## Films that contain gallium and their ionisation energy and mean nearest-neighbour distance

This table covers 14 films that contain gallium. It gives their ionisation energy and mean nearest-neighbour distance, calculated with r2SCAN. The program was the unnamed code.

| crystal | crystal structure | film | ionisation energy (eV) | mean nearest-neighbour distance (Å) |
|---|---|---|---|---|
| AlGa2In3P6(100) | C2 | 18.0 Å | 5.560 | 2.408 |
| AlGaBi2(11-20) | P3m1 | 8.9 Å | 4.631 | 2.729 |
| GaInAsN(11-20) | – | 7 Å, As at the surface | 4.767 | 2.160 |
| GaN(110) | zinc blende | 9.5 Å | 5.941 | 1.902 |
| YGaIn2N4(010) | Cm | 3.6 Å | 4.281 | 1.954 |
| AlGa4InN6(010) | Cm | 4.9 Å | 5.887 | 1.874 |
| MgGa2SiN4(100) | I-42m | 9.1 Å | 6.076 | 1.815 |
| GaAlN2(11-20) | P3m1 | 9.5 Å | 5.981 | 1.859 |
| Al2Ga2GeO8(001) | C2/m | 7.6 Å | 6.980 | 1.811 |
| SrAlGaSe4(101) | P4/nbm | 7.2 Å | 5.924 | 2.437 |
| GaP(10-10) | wurtzite | 10.0 Å | 5.459 | 2.312 |
| AlGa2SbAs2(11-20) | P3m1 | 6.2 Å | 5.234 | 2.476 |
| GaIn4P5(11-20) | R3m | 8.2 Å | 5.492 | 2.472 |
| Li3Al2GaO6(010) | C2/m | 4.3 Å | 5.657 | 1.855 |

- The highest ionisation energy belongs to Al2Ga2GeO8(001), at 6.980 eV. The lowest ionisation energy belongs to YGaIn2N4(010), at 4.281 eV.
- As a rule, the ionisation energy is lower where the mean nearest-neighbour distance is larger. The rule is not strict.
- Compare GaIn4P5(11-20) and YGaIn2N4(010). The mean nearest-neighbour distance of GaIn4P5(11-20) is larger: 2.472 Å against 1.954 Å. But its ionisation energy is higher: 5.492 eV against 4.281 eV.